Worked example: formation energy and maximum atomic spin moment of crystals that contain iron

Using GPAW 26.7.0 at the PBE level, we computed the formation energy and maximum atomic spin moment of 9 crystals that contain iron. The table collects these results. The mean atomic mass in the table is not a result of the calculations. It follows from the formula alone.

| crystal | mean atomic mass (u) | formation energy (eV/atom) | max. spin moment of an atom (μB) |
|---|---|---|---|
| FeCu (I4_1/amd) | 60 | 0.17 | 2.4 |
| HfFe2SnSb (I4mm) | 106 | 0.13 | 2.5 |
| Mn3Fe13 (P4/mmm) | 56 | 0.05 | 2.4 |
| MnFe2Ni3 (Pmma) | 57 | −0.03 | 2.6 |
| Fe3Ni5 (Pmm2) | 58 | −0.03 | 2.7 |
| Fe4Co3Pt (Cmmm) | 74 | −0.06 | 2.8 |
| AlFe2Co4Ge (P4/nmm) | 56 | −0.27 | 2.8 |
| RbFeTe2 (C2/c) | 99 | −0.49 | 2.9 |
| MnFeP (P4/nmm) | 47 | −0.50 | 2.8 |

Crystals with a larger maximum atomic spin moment mostly have a lower formation energy, although this is a tendency rather than a strict rule. Compare HfFe2SnSb with Mn3Fe13. Although HfFe2SnSb has the larger maximum atomic spin moment of the two (2.5 μB against 2.4 μB), its formation energy of 0.13 eV/atom is higher than the 0.05 eV/atom of Mn3Fe13.